Calculated distance to the site's neighbours and change in volume per atom of point defects in crystals that contain silicon

The table lists the distance to the site's neighbours and change in volume per atom of 20 point defects in crystals that contain silicon, calculated with PET-OMat-S in UPET.

| crystal | crystal structure | defect | mean distance to neighbours (Å) | change in volume (%) |
|---|---|---|---|---|
| Si3Ge | Cm | 11.1% B | 2.1250 | −6.770 |
| Si | diamond | C-doped, cell of 32 atoms | 2.0038 | −3.911 |
| Pt3IrSi4 | Pm | Mn-doped, cell of 32 atoms | 2.5959 | −0.922 |
| NbPt4MoSi6 | Pm | Pd-doped, cell of 24 atoms | 2.4932 | −0.153 |
| ZnSiN2 | R3m | C-doped, −1.2% biaxial strain in the (0001) plane, cell of 28 atoms | 1.7372 | 0.510 |
| HfTiIr2Si4 | Pm | Pd-doped, cell of 32 atoms | 2.7194 | 0.549 |
| Ti5NiPd2Si8 | Pm | 20% Ta | 2.6402 | 0.549 |
| CoNi2Si6 | I4/mmm | Ga-doped, cell of 36 atoms | 2.4060 | 0.589 |
| SiGe2Sn | Pmm2 | 8.33% As | 2.5683 | 0.730 |
| Si2Sn | P3m1 | 25% Sb | 2.6589 | 0.820 |
| Si2Ge | Pm | 6.25% Ga | 2.4205 | 0.896 |
| Si7Sn | P-4m2 | Al-doped, cell of 32 atoms | 2.4459 | 0.983 |
| MgSiO3 | C2/m | Cl-doped, cell of 30 atoms | 2.0745 | 1.309 |
| Al2SiO5 | P-1 | Ge-doped, cell of 32 atoms | 1.7641 | 1.412 |
| HfSi2N4 | Pm | 12.5% Ga | 1.9272 | 1.848 |
| PtIrSi2 | P2_1/m | 25% Ga | 2.5627 | 2.094 |
| SiC | P6_3mc | 12.5% Al | 1.9998 | 2.179 |
| HfNi2Si2 | I4/mmm | Ag-doped, cell of 25 atoms | 2.4159 | 2.510 |
| LuRu2Si2 | I4/mmm | In-doped, cell of 25 atoms | 2.6033 | 2.951 |
| SiO2 | P4_12_12 | 25% Sb | 2.0042 | 9.760 |

The change in volume per atom gives no clear guide to the distance to the site's neighbours here. The change in volume per atom ranges from −6.770 % for Si3Ge with 11.1% B to 9.760 % for SiO2 with 25% Sb. Those that contain oxygen, 3 in all, average 4.160 % in change in volume per atom. The remaining crystals average 0.321 %.